### Calculated electronic permittivity, transverse speed of sound and shear modulus of crystals that contain zirconium

Below, 9 crystals that contain zirconium are compared by their electronic permittivity, transverse speed of sound and shear modulus. Every entry is a calculated result, obtained with PBEsol in the unnamed code. Calculations of this kind do not show whether all of these crystals can be made. Some of them exist only on paper.

| crystal | structure | electronic relative permittivity | transverse speed of sound (km/s) | shear modulus (GPa) |
|---|---|---|---|---|
| ZrO2 | Pca2_1 | 5.52 | 4.144 | 104 |
| ZrHf3O8 | P2/m | 4.88 | 3.479 | 101 |
| Ba3Zr2HfO9 | P-3m1 | 4.88 | 3.794 | 101 |
| ZrHfGe2O8 | I-4 | 4.86 | 3.590 | 94 |
| Lu2Zr2O7 | Fd-3m | 4.94 | 3.451 | 92 |
| ZrGeO4 | I4_1/amd | 4.54 | 3.964 | 84 |
| ZrHf2Si3N8 | P1 | 6.87 | 3.321 | 73 |
| ZrHfGe2O8 | Cm | 4.11 | 3.145 | 59 |
| Zr3HfO8 | C222 | 4.40 | 2.652 | 40 |

Where the transverse speed of sound is higher, the shear modulus is mostly higher too. The tendency does not hold for ZrGeO4 and ZrHf3O8. Of the two, ZrGeO4 has the higher transverse speed of sound, at 3.964 km/s compared with 3.479 km/s. Its shear modulus, however, is lower: 84 GPa compared with 101 GPa. The shear modulus ranges from 40 GPa for Zr3HfO8 to 104 GPa for ZrO2.